### Computed values of formation energy, mean nearest-neighbour distance and density for crystals that contain cadmium

For 10 crystals that contain cadmium, the formation energy, mean nearest-neighbour distance and density were calculated with PBE+D3, using GPAW. The results are given in the table below.

| crystal | structure | formation energy (eV/atom) | mean nearest-neighbour distance (Å) | density (g/cm³) |
|---|---|---|---|---|
| CdHgBr4 | P-4m2 | −0.82 | 2.649 | 5.20 |
| CdS | zinc blende | −0.73 | 2.531 | 4.80 |
| CdS | NiAs type | −0.58 | 2.734 | 5.87 |
| MgCd2Te3 | P3m1 | −0.57 | 2.798 | 5.14 |
| Zn3CdTe2SeS | Cm | −0.55 | 2.477 | 5.42 |
| CdSe | NiAs type | −0.49 | 2.848 | 6.88 |
| Cd2PI | R3m | −0.32 | 2.606 | 5.05 |
| Cd2HgTe3 | P3m1 | −0.32 | 2.819 | 6.46 |
| BeCd2Te3 | P3m1 | −0.31 | 2.627 | 5.64 |
| CdAg | CsCl type | −0.15 | 2.909 | 9.65 |

The table shows a tendency for the mean nearest-neighbour distance to be larger in crystals whose density is higher. An exception is found in BeCd2Te3 and MgCd2Te3: although the density of BeCd2Te3 is higher (5.64 g/cm³ against 5.14 g/cm³), its mean nearest-neighbour distance is smaller than that of MgCd2Te3 (2.627 Å against 2.798 Å). The tendency is also not followed by Zn3CdTe2SeS relative to Cd2PI. At 5.42 g/cm³, the density of Zn3CdTe2SeS is higher than that of Cd2PI (5.05 g/cm³), whereas the mean nearest-neighbour distance of Zn3CdTe2SeS, at 2.477 Å, is smaller than that of Cd2PI, at 2.606 Å. The largest mean nearest-neighbour distance in the table belongs to CdAg, at 2.909 Å, and the smallest to Zn3CdTe2SeS, at 2.477 Å.